Band gap and volume per atom for a set of crystals that contain yttrium

We report calculated band gap and volume per atom for 6 crystals that contain yttrium. Calculations used PBEsol in the unnamed code.

| crystal | band gap (eV) | volume per atom (Å³) |
|---|---|---|
| Y2Hf3O9 (P1) | 4.20 | 12.1 |
| YAl3N4 (P-1) | 2.37 | 11.7 |
| YLuO3 (cubic perovskite) | 0.63 | 15.1 |
| NaY (CsCl type) | 0.00 | 31.2 |
| YSe2 (fluorite) | 0.00 | 25.7 |
| YFe2 (cubic Laves) | 0.00 | 15.1 |

Crystals with a larger band gap tend to have a smaller volume per atom. Compared with YAl3N4, Y2Hf3O9 has a larger band gap (4.20 eV against 2.37 eV), while its volume per atom is larger (12.1 Å³ against 11.7 Å³).

As is usual for PBEsol, the calculated band gaps are expected to fall below measured ones.